Crystals of space group P3m1 compared by shear modulus, bulk modulus and elastic constant C13

Using GPAW and PBEsol, the shear modulus, bulk modulus and elastic constant C13 were calculated for 17 crystals of space group P3m1, as listed in the table below. Calculations of this type leave open whether every one of these crystals can be made, and some have only ever existed on paper.

```
crystal     shear modulus (GPa)  bulk modulus (GPa)  C13 (GPa)
TiMo2SiC4                  58.0              207.94     164.84
VSiC2                      92.8              215.62     137.44
HfSiC2                     61.5              172.29     133.41
NbSiC2                     87.5              200.59     119.57
TaSiC2                     99.4              208.26     118.85
TiSi2C3                    80.6              200.14      92.90
Cu2BrCl                    11.3               57.06      46.24
Mg2Hg2SeS3                 15.2               55.82      41.74
Sn2PbTe2Se                 30.4               49.17      37.65
MgCd2AsP                   23.9               62.30      35.33
ZnCd2Te2Se                 15.6               45.90      32.72
CdHg2Te2S                  13.8               45.64      32.08
Ge2SnTe2Se                 28.8               44.56      29.28
B2SbAs                    104.2              120.19      28.77
ZnPbAsP                    21.9               56.65      27.26
CaPb2SbP                   16.8               34.01      18.54
ZnSnSeS                    15.2               24.86       9.23
```

A higher bulk modulus tends to come with a higher elastic constant C13 in this table. It does not hold for B2SbAs and Sn2PbTe2Se. Here the crystal with the higher bulk modulus, B2SbAs (120.19 GPa against 49.17 GPa), is also the one whose elastic constant C13 is lower (28.77 GPa against 37.65 GPa). TiMo2SiC4 has the highest elastic constant C13 in the table, at 164.84 GPa, and ZnSnSeS the lowest, at 9.23 GPa.